## Calculated formation energy, mean nearest-neighbour distance and density of crystals of two elements

The following table contains calculated formation energy, mean nearest-neighbour distance and density for 10 crystals of two elements. The calculations used PBE as implemented in Quantum ESPRESSO.

| crystal | structure | formation energy (eV/atom) | mean nearest-neighbour distance (Å) | density (g/cm³) |
|---|---|---|---|---|
| V3O4 | Fd-3m | −2.040 | 1.957 | 4.8 |
| TcN | zinc blende | 0.071 | 1.979 | 7.8 |
| SiC | rock salt | 0.468 | 2.027 | 4.0 |
| Ta8N5 | Cmmm | −0.857 | 2.178 | 15.3 |
| Si3Sn | P3 | 0.101 | 2.430 | 3.5 |
| Mo5Si3 | P6_3/mcm | −0.308 | 2.515 | 8.0 |
| CaSi2 | P4_132 | −0.336 | 2.614 | 2.5 |
| SiSn3 | P3m1 | 0.133 | 2.710 | 5.0 |
| ZrTe | Pnma | −0.877 | 2.893 | 7.3 |
| Mg2Cd | antifluorite | 0.033 | 2.920 | 3.5 |

The formation energy ranges from −2.040 eV/atom for V3O4 to 0.468 eV/atom for SiC. In this table the formation energy and the density show no clear relation. The 5 crystals that contain silicon have a mean formation energy of 0.012 eV/atom, the others a mean of −0.734 eV/atom.